Crystals that contain phosphorus, calculated effective hole mass and band gap

We calculated effective hole mass and band gap for 7 crystals that contain phosphorus with r2SCAN, using VASP 6.6.1. The table gives the results.

```
crystal	structure	hole mass (mₑ)	band gap (eV)
Ga3InP4	P-4m2	0.229	1.733
Ga4In4As3P5	Amm2	0.158	0.994
Na2Ag7P3	C2/m	0.666	0.916
AlGaIn3As3P2	Cm	0.365	0.873
BeAl2P2S	P-6m2	0.418	0.726
AlGaPN	Pmc2_1	0.476	0.577
Cd3P2	Ia-3	0.118	0.476
```

The largest band gap is found for Ga3InP4 and the smallest band gap for Cd3P2, at 1.733 eV and 0.476 eV. The effective hole mass and the band gap show no clear relation in this table. Separating the 3 crystals that contain indium gives a mean band gap of 1.200 eV for them and 0.674 eV for the rest.